### Crystals that contain sulfur and their calculated static permittivity and elastic constant C11

Listed below are the calculated static permittivity and elastic constant C11 of 11 crystals that contain sulfur. All values come from PBE calculations carried out in VASP.

| crystal | structure | static relative permittivity | C11 (GPa) |
|---|---|---|---|
| Mg2ZnCdS4 | I-42m | 8.1 | 76.26 |
| ZnBeS2 | P3m1 | 8.3 | 133.18 |
| MgCdSeS | P3m1 | 8.6 | 72.83 |
| MgZnSeS | P3m1 | 8.8 | 83.37 |
| MgZnSeS | R3m | 8.8 | 94.24 |
| B2TeS2 | I4_1md | 9.1 | 160.81 |
| Zn2CdS3 | P3m1 | 9.9 | 100.31 |
| Zn3SeS2 | P3m1 | 9.9 | 113.32 |
| SrLi4S2Br2 | P4/mmm | 10.1 | 54.66 |
| Y2Te2S | P-6m2 | 16.4 | 74.50 |
| LaYS3 | P3m1 | 22.2 | 92.91 |

Of all crystals listed, LaYS3 has the highest static permittivity (22.2), while Mg2ZnCdS4 has the lowest (8.1). Within this table, the static permittivity and the elastic constant C11 appear to be unrelated. Averaged over the 6 crystals that contain zinc, the static permittivity is 9.0. For the remaining crystals the mean is 13.3.